Crystals of space group Ima2 that contain phosphorus: formation energy, lattice parameter a and density

We use UPET 0.3.1 with PET-MAD-S 1.6 to calculate the formation energy, lattice parameter a and density of 9 crystals of space group Ima2 that contain phosphorus. The table shows the results. The column for mean atomic mass needs no calculation, since the formula alone determines it.

| crystal | mean atomic mass (u) | formation energy (eV/atom) | a (Å) | density (g/cm³) |
|---|---|---|---|---|
| B2PN | 16.7 | -0.3405 | 5.8130 | 3.124 |
| GaBP2 | 35.6 | -0.2625 | 7.0846 | 3.765 |
| GaAlP2 | 39.7 | -0.6286 | 7.7292 | 3.230 |
| Al2AsP | 40.0 | -0.6694 | 7.8860 | 3.058 |
| AlIn3P2N2 | 57.7 | -0.2928 | 7.5307 | 5.067 |
| GaInP2 | 61.6 | -0.4150 | 8.0397 | 4.465 |
| GaSbP2 | 63.4 | -0.0928 | 7.6479 | 4.673 |
| Ga2SbP | 73.0 | -0.2969 | 8.1952 | 4.973 |
| AlIn3SbAsP2 | 78.8 | -0.3590 | 8.5120 | 4.812 |

AlIn3SbAsP2 has the largest lattice parameter a in the table (8.5120 Å), and B2PN has the smallest lattice parameter a (5.8130 Å). The lattice parameter a and the mean atomic mass mostly rise together: a larger lattice parameter a usually comes with a higher mean atomic mass.

Compared with AlIn3P2N2, GaAlP2 goes against the trend. It has a larger lattice parameter a, 7.7292 Å instead of 7.5307 Å, and still its mean atomic mass of 39.7 u is lower than the 57.7 u of AlIn3P2N2. Averaged over the 3 crystals that contain antimony, the lattice parameter a is 8.1184 Å. For the remaining crystals, the mean is 7.3472 Å.